I computed the density and volume per atom for 17 crystals that contain silver with PBE, using the unnamed plane-wave code, and collect the results in the following table. The column of mean atomic mass needs no calculation, since the formula determines it.

| crystal | density (g/cm³) | mean atomic mass (u) | volume per atom (Å³) |
|---|---|---|---|
| Ta3Ag (P4/mmm) | 15.07 | 162.7 | 17.9 |
| Ag2Ir (I4/mmm) | 13.71 | 136.0 | 16.5 |
| ZrAgW (P4/mmm) | 8.26 | 127.6 | 25.6 |
| SrAgI3 (P6/mmm) | 3.55 | 115.2 | 53.9 |
| AgSn2SeI3 (Amm2) | 5.22 | 115.0 | 36.6 |
| NaAg2I3 (P-3m1) | 4.40 | 103.2 | 38.9 |
| Zn5Ag2SiTe8 (Cm) | 5.44 | 99.5 | 30.4 |
| Rb2Ag3 (P6/mmm) | 3.17 | 98.9 | 51.9 |
| KAg3 (P6_3/mmc) | 5.28 | 90.7 | 28.5 |
| K2In2Ag3 (P-6m2) | 4.10 | 90.2 | 36.5 |
| AgBr2 (cubic Laves) | 5.00 | 89.2 | 29.7 |
| LiAg4 (Pm-3m) | 5.30 | 87.7 | 27.5 |
| LaAl3Ag (Cmcm) | 5.14 | 65.5 | 21.2 |
| AgSi2 (Cmmm) | 3.67 | 54.7 | 24.8 |
| Ag2B3 (R-3m) | 7.11 | 49.6 | 11.6 |
| K5AgS3 (P6/mmm) | 1.71 | 44.4 | 43.1 |
| BeAg2F4 (I4/mmm) | 5.09 | 43.0 | 14.0 |

- Crystals with a larger volume per atom mostly have a lower density.
- The tendency does not hold for AgSn2SeI3 and AgSi2: although the volume per atom of AgSn2SeI3 (36.6 Å³) is larger than that of AgSi2 (24.8 Å³), the density of AgSn2SeI3 (5.22 g/cm³) is higher than that of AgSi2 (3.67 g/cm³).
- I find AgSn2SeI3 denser than AgSi2 despite its larger volume per atom. This follows from the heavier atoms of AgSn2SeI3, with a mean mass of 115.0 u compared with 54.7 u for AgSi2.
- Comparing ZrAgW with BeAg2F4 gives another exception: although ZrAgW has the larger volume per atom, 25.6 Å³ against 14.0 Å³, its density (8.26 g/cm³) is higher than that of BeAg2F4 (5.09 g/cm³).
- ZrAgW is denser than BeAg2F4 although it has the larger volume per atom, because its atoms are heavier on average: 127.6 u against 43.0 u.
- The volume per atom is largest for SrAgI3, with 53.9 Å³, and smallest for Ag2B3, with 11.6 Å³.
- Split into two groups, the table gives a mean volume per atom of 43.1 Å³ for the 3 crystals that contain iodine and 27.1 Å³ for all others.